This table collects the calculated formation energy and density of 10 crystals that contain iridium. UPET 0.3.1 serves for all calculations, which use PET-OMat-S+D3(BJ).

```
crystal     structure  formation energy (eV/atom)  density (g/cm³)
TiIrBr6          C2/c                     −1.0104              5.7
TaIrS4         Pmn2_1                     −0.8944              7.4
IrP2           P2_1/c                     −0.7802              9.4
TaIrTe4        Pmn2_1                     −0.3538              9.7
IrSbS          Pca2_1                     −0.5978             10.4
IrAs2          P2_1/c                     −0.4790             10.8
IrSbSe         Pca2_1                     −0.4954             11.0
IrSbTe         Pca2_1                     −0.4543             11.2
Hf2AgIrSn2        R3m                     −0.4645             11.6
IrBi2          P2_1/c                     −0.0067             13.6
```

The formation energy and the density follow a common trend: where the formation energy is higher, the density is usually higher too. TaIrTe4 and IrSbSe illustrate a departure: the formation energy is −0.3538 eV/atom for TaIrTe4 and −0.4954 eV/atom for IrSbSe, but the density of TaIrTe4 (9.7 g/cm³) is lower than that of IrSbSe (11.0 g/cm³). Of all entries, IrBi2 shows the highest density, at 13.6 g/cm³, while TiIrBr6 shows the lowest density, at 5.7 g/cm³. In the series IrSbS 10.4 g/cm³, IrSbSe 11.0 g/cm³, IrSbTe 11.2 g/cm³, one element moves down its group of the periodic table, and the density increases with every step.